SIESTA calculations with WC give the density and volume per atom of the 13 crystals that contain caesium listed here.

| crystal | density (g/cm³) | volume per atom (Å³) |
|---|---|---|
| CsK4 (C2/m) | 1.4 | 66.99 |
| CsRbH2 (P4/mmm) | 3.2 | 28.76 |
| CsBr (rock salt) | 3.8 | 46.26 |
| CsClO3 (R3m) | 3.8 | 18.75 |
| CsGaSO (Pmm2) | 4.5 | 23.18 |
| Cs2LiInI6 (P4/mmm) | 4.8 | 40.02 |
| Cs2CuBiBr6 (P4/mmm) | 4.9 | 34.21 |
| Cs2PbSe3 (C2/m) | 5.0 | 39.39 |
| Cs4NiPdAs4 (C2/m) | 5.2 | 31.75 |
| CsRbHfF6 (P3m1) | 5.3 | 17.64 |
| Cs4NiPdSb4 (C2/m) | 5.4 | 36.59 |
| Cs2PdI6 (Fm-3m) | 5.5 | 38.23 |
| Cs4NiPdBi4 (C2/m) | 6.7 | 38.18 |

No clear trend links the volume per atom to the density for these crystals. Density equals mean atomic mass divided by volume per atom. For u and Å³, the factor 1.6605 converts the result to g/cm³. The 4 crystals that contain palladium have a mean density of 5.7 g/cm³, against 4.1 g/cm³ for the rest. Cs4NiPdBi4 has the highest density (6.7 g/cm³), CsK4 the lowest (1.4 g/cm³).